## Crystals that contain silicon: volume per atom and density

The table lists volume per atom and density for 11 crystals that contain silicon. All values were calculated at the PET-OMat-S level with UPET.

| crystal | structure | volume per atom (Å³) | density (g/cm³) |
|---|---|---|---|
| Nb3Si3C5 | Cm | 10.9 | 5.9 |
| Zr3SiO8 | C2/m | 11.7 | 5.1 |
| Ni2Ru2Si3Ge | Pm | 13.3 | 7.4 |
| Nb2SiC | Pmmn | 14.4 | 6.5 |
| ZnSiO3 | Ibam | 14.4 | 3.3 |
| TiTa3Si6Ge2 | C2 | 15.0 | 8.3 |
| HfTiSi2 | Pmm2 | 16.7 | 7.0 |
| TaSi | I-4m2 | 16.8 | 10.3 |
| Hf3TaSiGe | C2 | 18.4 | 12.3 |
| Si10GeC | Cm | 18.7 | 2.7 |
| Si5Ge10Sn | Imm2 | 23.4 | 4.4 |

Sorting by volume per atom does not bring any clear order into the density. Mean atomic mass divided by volume per atom gives the density. In u and Å³, this ratio still needs a factor of 1.6605. The result is then in g/cm³. 5 crystals in the table contain germanium. Their mean volume per atom is 17.8 Å³, compared with 14.2 Å³ for the remaining ones. The largest volume per atom in the table belongs to Si5Ge10Sn, at 23.4 Å³. The smallest belongs to Nb3Si3C5, at 10.9 Å³. The volume per atom of Hf3TaSiGe (18.4 Å³) is close to that of Si10GeC (18.7 Å³). The density, however, is 12.3 g/cm³ for Hf3TaSiGe and 2.7 g/cm³ for Si10GeC.